Band gap and mean nearest-neighbour distance calculated for crystals of space group P-3m1 that contain oxygen

Listed below are 7 crystals of space group P-3m1 that contain oxygen together with their band gap and mean nearest-neighbour distance. Each value comes from a calculation with RPBE in SIESTA.

\begin{tabular}{lrr}
\hline
crystal & band gap (eV) & mean nearest-neighbour distance (Å) \\
\hline
La2SO2 & 3.1 & 2.57 \\
Zr4In2BO & 0.0 & 2.55 \\
Ba2SrZr3O9 & 3.1 & 2.30 \\
Ba2SrSn3O9 & 0.0 & 2.28 \\
CsScMo2O8 & 3.4 & 1.96 \\
ScGaCu2O4 & 0.8 & 1.94 \\
ScAlCu2O4 & 1.7 & 1.93 \\
\hline
\end{tabular}

There is no clear connection between the band gap and the mean nearest-neighbour distance of these crystals.

The band gaps from RPBE are usually below the measured values.